**Films with (11-20) faces: density of states near the Fermi level and work function**

The table lists the density of states near the Fermi level and work function of 10 films with (11-20) faces. All values were calculated with r2SCAN in VASP 6.6.1. The crystal structures had been relaxed beforehand with a different method, PBEsol.

```
crystal           crystal structure                    film  DOS within 0.2 eV of the Fermi level (states/eV per atom)  work function (eV)
TaNbC2(11-20)                 P-6m2                   6.0 Å                                                       0.40               3.788
BaSi2(11-20)                 P6/mmm                  12.3 Å                                                       0.34               3.015
InAuPdSn(11-20)                P3m1                   6.3 Å                                                       0.49               4.466
Zr3Hf2B10(11-20)                  –  8 Å, Hf at the surface                                                       0.40               4.330
CoNiAs2(11-20)                    –  7 Å, Co at the surface                                                       0.53               5.149
W2MoN3(11-20)                 P-6m2                   4.3 Å                                                       0.61               4.321
Al6Ni(11-20)                   R-3m                   7.1 Å                                                       0.42               4.211
Hf2CN(11-20)                   R-3m                   6.4 Å                                                       0.46               3.389
LiSn2As2(11-20)                R-3m                   8.0 Å                                                       0.26               4.130
ZrWN2(11-20)                  P-6m2                   7.3 Å                                                       0.27               2.745
```

The work function ranges from 2.745 eV for ZrWN2(11-20) to 5.149 eV for CoNiAs2(11-20). In most cases, the crystal with the higher density of states near the Fermi level also has the larger work function. Hf2CN(11-20) and Zr3Hf2B10(11-20) form an exception. Hf2CN(11-20) has the higher density of states near the Fermi level of the two, with 0.46 states/eV per atom against 0.40 states/eV per atom. Its work function, however, is smaller, with 3.389 eV against 4.330 eV. Of the crystals in the table, 3 contain nitrogen. For these, the work function averages 3.485 eV. For the rest, it averages 4.156 eV.